**Minimum optical phonon frequency and density of states near the Fermi level across a set of crystals of two elements**

The table summarizes PBEsol results from Quantum ESPRESSO for the minimum optical phonon frequency and density of states near the Fermi level of 6 crystals of two elements.

```
crystal,structure,min. optical phonon at Γ (cm⁻¹),DOS within 0.2 eV of the Fermi level (states/eV per atom)
MgZn,Fd-3m,103,0.336
Nb2W3,I4/mmm,106,0.518
LiPt3,Cu3Au type,121,0.578
TaW,Fd-3m,166,0.698
MnPt3,Cu3Au type,125,0.804
Al2Mo,I4/mmm,246,0.899
```

At one end of the range sits Al2Mo, with a minimum optical phonon frequency of 246 cm⁻¹. At the other end is MgZn, with 103 cm⁻¹. Broadly, crystals with a higher minimum optical phonon frequency also tend to have a higher density of states near the Fermi level. Not every crystal follows this pattern. Compare TaW and MnPt3, whose minimum optical phonon frequency values are 166 cm⁻¹ and 125 cm⁻¹, respectively. Although the minimum optical phonon frequency of TaW is higher, its density of states near the Fermi level (0.698 states/eV per atom) is lower than that of MnPt3 (0.804 states/eV per atom).